Listed are 16 crystals that contain oxygen with their band gaps, as calculated by r2SCAN in VASP 6.6.1. The geometries were taken from an earlier relaxation with PBEsol. The mean atomic mass is not a result of the calculations but follows from the formula.

| crystal | structure | mean atomic mass (u) | band gap (eV) |
|---|---|---|---|
| TiRePb2O6 | Fm-3m | 74 | 0.000 |
| Ba2LaTaO6 | C2/m | 69 | 4.146 |
| ZrHf3O8 | P2/m | 63 | 4.328 |
| EuNbO3 | cubic perovskite | 59 | 0.000 |
| HfZn2SnO6 | P2_1/c | 52 | 3.149 |
| La4Fe3O10 | I4/mmm | 52 | 0.000 |
| Y2HfGeO7 | Cm | 49 | 4.940 |
| Sr2RuSnO6 | P4/mmm | 49 | 0.000 |
| HfTi2TaO8 | Cmmm | 49 | 0.000 |
| LuBO3 | R-3c | 47 | 5.775 |
| BaCaGe2O6 | P4/mmm | 42 | 0.635 |
| Nb2O5 | Cmcm | 38 | 3.126 |
| Zr2TiNbO8 | C2/m | 38 | 0.000 |
| ScAlGa2O6 | P4/mmm | 31 | 0.000 |
| Li2Si2O5 | Ccc2 | 17 | 5.873 |
| BeSiCO | I2_12_12_1 | 16 | 1.824 |

No clear relation between the mean atomic mass and the band gap is found in this table.

It should be kept in mind that some of these crystals are known only from calculations. Whether all of them can be made is not shown here.